Computed elastic constant C44, shear modulus, volume per atom and bulk modulus for crystals that contain sulfur

This memo reports the elastic constant C44, shear modulus, volume per atom and bulk modulus of 13 crystals that contain sulfur. All values were calculated with PET-OMat-S using UPET.

| crystal | structure | C44 (GPa) | shear modulus (GPa) | volume per atom (Å³) | bulk modulus (GPa) |
|---|---|---|---|---|---|
| Sc2SeS | R-3m | 64.10 | 43 | 19.2 | 87 |
| ZnBe3Se2S2 | R3m | 45.14 | 49 | 17.3 | 74 |
| GaCuSeS | P3m1 | 22.14 | 20 | 21.3 | 62 |
| Zn2HgS3 | I-4m2 | 36.68 | 26 | 22.3 | 61 |
| Mg2InCuS4 | I-42m | 31.72 | 22 | 22.4 | 60 |
| Al2TeS | R-3m | 27.17 | 25 | 21.3 | 54 |
| Mg2Cd2HgS5 | P3m1 | 16.96 | 18 | 25.1 | 53 |
| Ba2CeCrS6 | P4/mmm | 14.47 | 22 | 26.2 | 52 |
| Sn2PbSe2S | P-3m1 | 39.33 | 23 | 27.5 | 49 |
| Li2Cu2SnS4 | I-42m | 19.92 | 19 | 20.0 | 44 |
| Na2LiCuS2 | P-6m2 | 17.10 | 24 | 18.1 | 40 |
| Mg2Hg6Te6SeS | R3m | 10.56 | 13 | 34.0 | 34 |
| K6SeS2 | I4/mmm | 7.30 | 8 | 36.1 | 17 |

The volume per atom ranges from 17.3 Å³ for ZnBe3Se2S2 to 36.1 Å³ for K6SeS2. The data indicate that shear modulus and volume per atom tend to move in opposite directions. A higher shear modulus is mostly accompanied by a smaller volume per atom. One exception is Sn2PbSe2S, compared with Li2Cu2SnS4. Although the shear modulus of Sn2PbSe2S is higher (23 GPa against 19 GPa), its volume per atom (27.5 Å³) is larger than that of Li2Cu2SnS4 (20.0 Å³).